# Computed values for films with (11-20) faces: surface energy and band gap

The table lists the surface energy and band gap of 9 films with (11-20) faces. The values were calculated with PBE in VASP 6.6.1.

\begin{tabular}{lrrrr}
\hline
crystal & crystal structure & film & surface energy (J/m²) & band gap (eV) \\
\hline
Ti4C3N(11-20) & R-3m & 6.1 Å & 3.31 & 0.0 \\
TiSiN2(11-20) & R-3m & 5.6 Å & 2.16 & 0.0 \\
Pb2SeS(11-20) & R-3m & 4.3 Å & 0.18 & 1.7 \\
MgCdSe2(11-20) & P3m1 & 8.6 Å & 0.31 & 2.0 \\
CaMg(11-20) & R-3m & 14.8 Å & 0.48 & 0.0 \\
CoAgAs4(11-20) & R-3m & 8.4 Å & 0.39 & 0.0 \\
LiGaAsI(11-20) & R3m & 12.4 Å & 0.32 & 1.1 \\
TiAl4(11-20) & R-3m & 5.9 Å & 1.15 & 0.0 \\
PdPtTe2(11-20) & R3m & 8.0 Å & 0.58 & 0.0 \\
\hline
\end{tabular}

The surface energy of Ti4C3N(11-20) is 3.31 J/m². This is the highest value in the table. The surface energy of Pb2SeS(11-20) is the lowest, at 0.18 J/m². The table shows a tendency. The larger the band gap, the lower the surface energy, in most cases. MgCdSe2(11-20) goes against this tendency when set beside Pb2SeS(11-20). Its band gap is larger (2.0 eV against 1.7 eV). Its surface energy is higher (0.31 J/m² against 0.18 J/m²). The table holds 3 crystals that contain titanium. The mean surface energy is 2.21 J/m² for these and 0.38 J/m² for the rest.